## Computed elastic constant C11 and density across crystals that contain indium

The table lists elastic constant C11 and density for 10 crystals that contain indium. All values were calculated with SevenNet-l3i5 in SevenNet.

```json
[
  {"crystal": "AlGaInP3", "structure": "P3m1", "C11 (GPa)": 115, "density (g/cm³)": 3.740},
  {"crystal": "Zn2AlInP2S2", "structure": "R3m", "C11 (GPa)": 102, "density (g/cm³)": 3.748},
  {"crystal": "VInSi2O8", "structure": "I-4m2", "C11 (GPa)": 322, "density (g/cm³)": 4.611},
  {"crystal": "Al2GaInN4", "structure": "P3m1", "C11 (GPa)": 284, "density (g/cm³)": 5.012},
  {"crystal": "In5As4P", "structure": "R3m", "C11 (GPa)": 83, "density (g/cm³)": 5.178},
  {"crystal": "AlInCu3O6", "structure": "R3m", "C11 (GPa)": 185, "density (g/cm³)": 5.528},
  {"crystal": "InBN2", "structure": "R3m", "C11 (GPa)": 131, "density (g/cm³)": 5.933},
  {"crystal": "Y2ScInN4", "structure": "R3m", "C11 (GPa)": 309, "density (g/cm³)": 6.019},
  {"crystal": "Ti3InN4", "structure": "Pm-3m", "C11 (GPa)": 473, "density (g/cm³)": 6.213},
  {"crystal": "In2NiPdSn4", "structure": "P-3m1", "C11 (GPa)": 64, "density (g/cm³)": 7.518}
]
```

Density spans from 3.740 g/cm³ for AlGaInP3 to 7.518 g/cm³ for In2NiPdSn4. So In2NiPdSn4 has the highest density and AlGaInP3 the lowest density. Knowing the elastic constant C11 of a crystal here does not help predict its density. A mean density of 4.222 g/cm³ holds for the 3 crystals that contain phosphorus. The remaining crystals average 5.833 g/cm³.